Below are density, band gap and mean nearest-neighbour distance of 8 crystals with the rock-salt structure that contain sulfur. They come from revTPSS calculations run in VASP 6.6.1.

| crystal | density (g/cm³) | band gap (eV) | mean nearest-neighbour distance (Å) |
|---|---|---|---|
| MgS | 2.646 | 3.036 | 2.6056 |
| SrS | 3.595 | 2.523 | 3.0236 |
| BaS | 4.247 | 2.251 | 3.2113 |
| YS | 4.798 | 0.000 | 2.7559 |
| SnS | 5.158 | 0.000 | 2.8953 |
| NiS | 5.859 | 0.000 | 2.3430 |
| YbS | 7.685 | 2.119 | 2.8089 |
| LuS | 8.991 | 0.000 | 2.6739 |

The density and the band gap tend to move in opposite directions. One exception involves YbS and YS. Of the two, YbS has the higher density, 7.685 g/cm³ to 4.798 g/cm³. Its band gap, at 2.119 eV, is larger than the 0.000 eV of YS.